Table of band gap, effective hole mass and effective electron mass for crystals that contain silicon

Below are the band gap, effective hole mass and effective electron mass of 11 crystals that contain silicon. The values come from optB88-vdW calculations done in SIESTA 5.4.2, not from measurement. Before these calculations, the structures had been relaxed with PBEsol.

\begin{tabular}{lrrrr}
\hline
crystal & structure & band gap (eV) & hole mass (mₑ) & electron mass (mₑ) \\
\hline
ZnSiN2 & R3m & 0.9 & 0.635 & 0.2 \\
Ba4AlGa3Si4H4 & P3m1 & 0.5 & 0.459 & 0.3 \\
HfSiSn2O8 & P2/m & 2.0 & 1.906 & 0.3 \\
SrSi2 & Pnma & 0.5 & 0.315 & 0.3 \\
SiC & R3m & 1.9 & 0.641 & 0.5 \\
ZrSiC2 & R3m & 1.0 & 0.751 & 0.5 \\
SnSiO4 & C222\_1 & 3.0 & 3.479 & 0.6 \\
La2ZnSiO6 & P4/mmm & 1.0 & 0.700 & 0.6 \\
ZrHf2Si3N8 & P1 & 2.7 & 1.540 & 1.1 \\
HfTi2SiO8 & P2/m & 1.7 & 1.855 & 1.1 \\
Zr2HfSiO8 & I-42m & 4.0 & 2.012 & 1.5 \\
\hline
\end{tabular}

SnSiO4 has the largest effective hole mass in the table, 3.479 mₑ, and SrSi2 the smallest, 0.315 mₑ. The band gap and the effective hole mass broadly follow each other in this table: where one is larger, the other is mostly larger. An example that does not fit is SiC, whose band gap (1.9 eV) is larger than that of ZrSiC2 (1.0 eV), although its effective hole mass (0.641 mₑ) is smaller than that of ZrSiC2 (0.751 mₑ). For the 5 entries that contain oxygen, the effective hole mass averages 1.990 mₑ. The remaining entries average 0.724 mₑ.